Formation energy, density and mean nearest-neighbour distance for crystals of three elements

For 12 crystals of three elements, the formation energy, density and mean nearest-neighbour distance were calculated with PBE+D3(BJ) in VASP. The values are given below. Values of mean atomic mass follow directly from the chemical formula.

| crystal | formation energy (eV/atom) | density (g/cm³) | mean atomic mass (u) | mean nearest-neighbour distance (Å) |
|---|---|---|---|---|
| WMo2S6 (Cm) | -0.989 | 6.080 | 63.1 | 2.3995 |
| Ga3P3H2 (R3m) | -0.208 | 3.661 | 38.0 | 1.8869 |
| PtReS4 (P2/m) | -0.320 | 8.097 | 84.9 | 2.3813 |
| SrGaAg2 (R-3m) | -0.218 | 6.550 | 93.3 | 2.8284 |
| NaHg3O2 (Pmma) | -0.312 | 9.244 | 109.5 | 2.2114 |
| Ga4GeTe7 (P-3m1) | -0.170 | 6.654 | 103.7 | 2.8036 |
| In2SbAs (R3m) | -0.084 | 5.574 | 106.6 | 2.6963 |
| NbBiI (P3m1) | -0.113 | 8.886 | 142.9 | 2.8639 |
| Sc2As2Te3 (R-3m) | -0.108 | 5.847 | 88.9 | 2.8637 |
| TiSnS4 (P-3m1) | -0.931 | 3.995 | 49.1 | 2.4975 |
| Be2PI (P3m1) | -0.241 | 3.715 | 44.0 | 2.1783 |
| NbSbH8 (C2/m) | 0.537 | 4.889 | 22.3 | 1.7470 |

A tendency is seen for the mean atomic mass to be higher in crystals whose mean nearest-neighbour distance is larger. An exception is Sc2As2Te3: its mean nearest-neighbour distance is larger than that of NaHg3O2 (2.8637 Å against 2.2114 Å), yet its mean atomic mass is lower (88.9 u against 109.5 u). A further exception is found for SrGaAg2 and In2SbAs: SrGaAg2 has the larger mean nearest-neighbour distance (2.8284 Å against 2.6963 Å), yet its mean atomic mass is lower than that of In2SbAs (93.3 u against 106.6 u).